## Calculated distance to the site's neighbours and change in volume per atom for gallium-doped crystals

This table holds calculated values of the distance to the site's neighbours and change in volume per atom for 7 gallium-doped crystals. The calculations were done in SevenNet 0.13.0 at the SevenNet-l3i5+D3(BJ) level.

\begin{tabular}{lrrrr}
\hline
crystal & crystal structure & defect & mean distance to neighbours (Å) & change in volume (\%) \\
\hline
CdO & P4\_2/mnm & Ga-doped, cell of 32 atoms & 1.89 & -2.27 \\
Zr2Sn2SeS7 & P3m1 & Ga-doped, cell of 36 atoms & 2.48 & -1.71 \\
AlN & wurtzite & Ga-doped, +2.4\% biaxial strain in the (0001) plane, cell of 72 atoms & 1.97 & 0.23 \\
ZrGeO4 & I4\_1/a & Ga-doped, cell of 24 atoms & 1.87 & 1.12 \\
ZnCl2 & P4\_2/nmc & Ga-doped, cell of 24 atoms & 2.26 & 1.73 \\
Be4TeO7 & F-43m & Ga-doped, cell of 48 atoms & 1.81 & 2.35 \\
W2TeS3 & R3m & Ga-doped, cell of 24 atoms & 2.61 & 2.58 \\
\hline
\end{tabular}

For this set of crystals, the distance to the site's neighbours and the change in volume per atom vary without any clear link between them. The mean distance to the site's neighbours is 1.86 Å among the 3 crystals that contain oxygen and 2.33 Å among the rest.